The table lists the effective electron mass and effective hole mass of 10 sheets that contain tellurium, calculated with LDA in GPAW. The geometries come from an earlier relaxation with PBE+D3(BJ).

| crystal | form | electron mass (mₑ) | hole mass (mₑ) |
|---|---|---|---|
| Bi2TeSe2 | 2 layers | 0.08 | 0.271 |
| Bi2Te3 | single layer | 0.09 | 0.554 |
| BiAsTeSe2 | single layer | 0.09 | 0.655 |
| BiSbTe3 | single layer | 0.09 | 0.350 |
| BiSb5Te6Se3 | single layer | 0.10 | 0.222 |
| Bi3SbTe3Se3 | 2 layers | 0.10 | 0.277 |
| Sb6Te8S | single layer | 0.11 | 0.418 |
| GaIn5Te2Se4 | 2 layers | 0.14 | 1.327 |
| InSbTe2Se | single layer | 0.29 | 0.238 |
| CdMoTeO6 | single layer | 1.15 | 2.283 |

In terms of effective electron mass, CdMoTeO6 comes top with 1.15 mₑ and Bi2TeSe2 bottom with 0.08 mₑ. In this table there is no clear relation between the effective electron mass and the effective hole mass. Splitting the table, the 6 crystals that contain bismuth give a mean effective electron mass of 0.09 mₑ, while the others give 0.42 mₑ.